We ran r2SCAN+D3(BJ)-ATM in the unnamed code on 8 films that contain gallium. What came out is the surface energy, band gap and mean nearest-neighbour distance you see in the table.

| crystal | crystal structure | film | surface energy (J/m²) | band gap (eV) | mean nearest-neighbour distance (Å) |
|---|---|---|---|---|---|
| GaInF6(11-20) | R-3 | 5.2 Å | 0.9 | 4.7 | 1.86 |
| Ga2BSbAs2(11-20) | P3m1 | 7.8 Å | 0.9 | 0.9 | 2.26 |
| AlGa3As2P2(010) | Cm | 3.9 Å | 0.8 | 2.1 | 2.32 |
| GaCuO2(10-10) | P6_3/mmc | 10.5 Å | 1.1 | 1.0 | 1.87 |
| ThGaSi(100) | I-4m2 | 6.2 Å | 1.4 | 0.0 | 2.64 |
| Ga2O3(010) | Pbcn | 7.5 Å | 1.9 | 1.6 | 1.90 |
| Ga2SbAs(11-20) | P3m1 | 8.4 Å | 0.6 | 1.3 | 2.47 |
| NbGaO4(001) | P2/c | 4.9 Å | 1.4 | 3.1 | 1.85 |

Now compare the band gap with the mean nearest-neighbour distance. A larger band gap mostly comes with a smaller mean nearest-neighbour distance. The trend isn't perfect. Compare AlGa3As2P2(010) with GaCuO2(10-10). Band gap: 2.1 eV and 1.0 eV. Mean nearest-neighbour distance: 2.32 Å and 1.87 Å. So AlGa3As2P2(010) has the larger band gap, but its mean nearest-neighbour distance is larger. For the band gap, the two ends are GaInF6(11-20) at 4.7 eV and ThGaSi(100) at 0.0 eV.